The table below lists 17 films with (110) faces. For each crystal it gives the surface energy and density of states near the Fermi level. All values were calculated with PBEsol in Quantum ESPRESSO 7.5.

\begin{tabular}{lrrrr}
\hline
crystal & crystal structure & film & surface energy (J/m²) & DOS within 0.2 eV of the Fermi level (states/eV per atom) \\
\hline
K(110) & bcc & 7.4 Å & 0.118 & 0.795 \\
MgHgS2(110) & P4/mmm & 5.3 Å & 0.338 & 0.189 \\
YScAs2(110) & P4/mmm & 11.2 Å & 0.737 & 0.092 \\
ScBi(110) & rock salt & 14.7 Å & 1.038 & 0.305 \\
ZrHfNbN3(110) & I4mm & 8.9 Å & 1.539 & 0.359 \\
TiNbGe4(110) & F222 & 6.5 Å & 1.619 & 0.519 \\
Zr2ZnPt(110) & P4mm & 7.1 Å & 1.637 & 0.811 \\
HfTiNbC3(110) & I4mm & 8.9 Å & 1.712 & 0.234 \\
Fe2CoAu(110) & Pmmm & 4.3 Å & 1.816 & 1.066 \\
NiCu2Pt(110) & Pmm2 & 6.3 Å & 1.874 & 1.350 \\
Ti2AuPt(110) & P4/mmm & 8.0 Å & 1.908 & 1.126 \\
AlPt(110) & P2\_13 & 10.3 Å & 1.989 & 0.359 \\
Ti(110) & fcc & 17.2 Å & 2.087 & 1.635 \\
VNi2(110) & Immm & 8.1 Å & 2.649 & 1.211 \\
Nb2Mo3(110) & I4/mmm & 4.5 Å & 2.877 & 1.217 \\
Fe(110) & bcc & 7.9 Å & 2.890 & 1.188 \\
W5Mo2(110) & C2/m & 8.6 Å & 3.729 & 0.843 \\
\hline
\end{tabular}

Now compare the surface energy with the density of states near the Fermi level. Crystals with a higher surface energy mostly have a higher density of states near the Fermi level as well. This is a tendency, not a strict rule. Here is one exception. The surface energy of W5Mo2(110) is 3.729 J/m², and that of NiCu2Pt(110) is 1.874 J/m². So W5Mo2(110) has the higher surface energy. But the density of states near the Fermi level of W5Mo2(110) is lower: 0.843 states/eV per atom, compared with 1.350 states/eV per atom for NiCu2Pt(110). The surface energy is highest for W5Mo2(110). Its value is 3.729 J/m². The surface energy is lowest for K(110). Its value is 0.118 J/m².